Table of density, band gap and volume per atom for 9 crystals of three elements. The calculations were done in the unnamed plane-wave code with r2SCAN. The column for mean atomic mass is just taken from the formula, no calculation involved.

```
crystal  structure  mean atomic mass (u)  density (g/cm³)  band gap (eV)  volume per atom (Å³)
Si3C3N8        P-6                    17             3.37           2.69                  8.19
TiCo3H       Pm-3m                    45             7.94           0.00                  9.44
ScAlN2        R-3m                    25             4.23           1.18                  9.82
FePtH       P4/mmm                    84            13.45           0.00                 10.37
Cr2AlC    P6_3/mmc                    36             5.45           0.00                 10.89
Ti3AlC2   P6_3/mmc                    32             4.25           0.00                 12.67
AlB2P3        P3m1                    24             2.71           0.51                 14.45
ScAgSe2      P-3m1                    78             5.92           0.98                 21.79
K3SBr        Pm-3m                    46             1.80           2.15                 42.24
```

Band gap and density tend to move in opposite directions here: where the band gap is larger, the density is mostly lower. Not every pair follows it. For ScAlN2 the band gap is 1.18 eV and for AlB2P3 it is 0.51 eV, but the density of ScAlN2 (4.23 g/cm³) is higher than that of AlB2P3 (2.71 g/cm³). Same story for ScAgSe2 versus Ti3AlC2. The band gap of ScAgSe2 is larger, 0.98 eV compared with 0.00 eV, but its density is higher, at 5.92 g/cm³ against 4.25 g/cm³ for Ti3AlC2.